Crystals of space group P2/m: formation energy and volume per atom

The table holds calculated formation energy and volume per atom. It covers 8 crystals of space group P2/m. The method is MACE-MPA-0, and the program is MACE 0.3.16. The mean atomic mass is derived from the formula, not from the calculations.

```
crystal     formation energy (eV/atom)  volume per atom (Å³)  mean atomic mass (u)
ZrSi3O8                          −2.83                  9.22                    25
Zr2HfSnTe8                       −0.69                 35.03                   125
Pb6SeS5                          −0.55                 27.75                   124
Ti5Si3Ge2                        −0.48                 14.82                    47
FeNi2Pt                          −0.14                 12.58                    92
ZnFe6Si                          −0.01                 11.94                    54
FeCoNi                            0.02                 11.35                    58
ZnFe6Sn                           0.20                 13.49                    65
```

The volume per atom ranges from 9.22 Å³ for ZrSi3O8 to 35.03 Å³ for Zr2HfSnTe8. A higher mean atomic mass tends to go with a larger volume per atom. Compare FeNi2Pt with Ti5Si3Ge2. The mean atomic mass of FeNi2Pt, 92 u, is higher than the 47 u of Ti5Si3Ge2. The volume per atom of FeNi2Pt, 12.58 Å³, is smaller than the 14.82 Å³ of Ti5Si3Ge2. This goes against the tendency. The 4 crystals that contain iron have a mean volume per atom of 12.34 Å³. The others have a mean of 21.71 Å³.